# Young's modulus and Debye temperature of crystals of two elements

The table below lists the Young's modulus and Debye temperature of 10 crystals of two elements, all calculated with AM05 in SIESTA 5.4.2.

| crystal | Young's modulus (GPa) | elastic Debye temperature (K) |
|---|---|---|
| TiN (rock salt) | 495.4 | 949.7 |
| CoSi (P2_13) | 347.6 | 675.3 |
| FeCo (CsCl type) | 278.2 | 525.4 |
| InN (rock salt) | 254.4 | 493.8 |
| NiSb (NiAs type) | 146.4 | 325.8 |
| ScAg (CsCl type) | 95.4 | 290.9 |
| LiAg7 (Fm-3m) | 99.8 | 259.4 |
| Ti2Ni (antifluorite) | 23.2 | 163.8 |
| CsAu (CsCl type) | 22.5 | 110.1 |
| AgBr (zinc blende) | 11.9 | 97.5 |

Of all entries, TiN has the highest Young's modulus at 495.4 GPa, and AgBr has the lowest Young's modulus at 11.9 GPa. There is a general tendency for the Debye temperature to be higher in crystals whose Young's modulus is higher. Exceptions exist. Take LiAg7: its Young's modulus, 99.8 GPa, is higher than that of ScAg, 95.4 GPa. Yet its Debye temperature, 259.4 K, is lower than that of ScAg, 290.9 K. The 3 crystals that contain silver have a mean Young's modulus of 69.0 GPa. The rest average 224.0 GPa.